Below are the elastic constant C11 and heat capacity at 300 K of 10 crystals of space group Pa-3. The values come from PBEsol calculations done in VASP, not from measurement.

| crystal | C11 (GPa) | isobaric heat capacity at 300 K (J/(K·mol of atoms)) |
|---|---|---|
| SnO2 | 343.68 | 19.0 |
| RuS2 | 448.45 | 20.7 |
| RhS2 | 265.78 | 23.0 |
| RuSe2 | 347.01 | 23.0 |
| PtAs2 | 326.19 | 23.3 |
| RuTe2 | 275.72 | 23.8 |
| OsTe2 | 308.25 | 24.0 |
| PtSb2 | 235.62 | 24.3 |
| RhTe2 | 209.85 | 24.7 |
| CuSe2 | 115.39 | 24.9 |

The heat capacity at 300 K ranges from 19.0 J/(K·mol of atoms) for SnO2 to 24.9 J/(K·mol of atoms) for CuSe2. As a rule, the elastic constant C11 tends to be lower where the heat capacity at 300 K is higher.

Compare OsTe2 and RhS2: OsTe2 has a higher heat capacity at 300 K, 24.0 J/(K·mol of atoms) against 23.0 J/(K·mol of atoms), and still its elastic constant C11 of 308.25 GPa is higher than the 265.78 GPa of RhS2. The series RuS2 20.7 J/(K·mol of atoms), RuSe2 23.0 J/(K·mol of atoms), RuTe2 23.8 J/(K·mol of atoms) replaces one element by the next heavier member of its group, and the heat capacity at 300 K grows each time.